The surface energy and work function of 6 films that contain tungsten are listed below. They were computed with CP2K, using rev-vdW-DF2.

```
crystal	crystal structure	film	surface energy (J/m²)	work function (eV)
NbW2(10-10)	CdI2 type	7.8 Å	3.7	4.47
WMo2(001)	Fmmm	20.2 Å	3.1	4.73
WSi2(001)	I4/mmm	15.6 Å	2.7	4.68
WSiGe(110)	I4mm	4.6 Å	2.1	4.77
WP2(100)	C2/m	14.9 Å	1.8	5.02
WN(10-10)	wurtzite	10.1 Å	1.5	5.16
```

The work function ranges from 4.47 eV for NbW2(10-10) to 5.16 eV for WN(10-10). As a tendency, the work function is smaller in crystals whose surface energy is higher. This does not hold for every pair. WMo2(001) does not fit the pattern when set beside WSi2(001). Its surface energy is higher (3.1 J/m² against 2.7 J/m²). Its work function is larger (4.73 eV against 4.68 eV).